GPAW calculations at the WC level supplied the minimum direct gap and volume per atom of the 10 crystals that contain scandium collected here.

```
crystal     structure  minimum direct gap (eV)  volume per atom (Å³)
ScAlO3            R3c                     4.85                   9.8
NaScO2           R-3m                     4.72                  11.6
ScBO3            R-3c                     4.25                   9.9
ScInN2           R-3m                     2.56                  11.8
ScInO3           P3m1                     2.22                  11.6
ScPdSb   half-Heusler                     1.17                  20.8
ScPdP    half-Heusler                     1.12                  17.4
ScInPN           P3m1                     0.90                  19.1
ScPdAs   half-Heusler                     0.62                  18.6
Sc3C2I          P-3m1                     0.54                  16.5
```

As a rule, though not without exceptions, the minimum direct gap is smaller where the volume per atom is larger. The rule does not hold for every pair. ScPdSb has a larger volume per atom than Sc3C2I (20.8 Å³ against 16.5 Å³), yet a larger minimum direct gap (1.17 eV against 0.54 eV). No simple trend in minimum direct gap appears down the group: ScPdP 1.12 eV, ScPdAs 0.62 eV, ScPdSb 1.17 eV.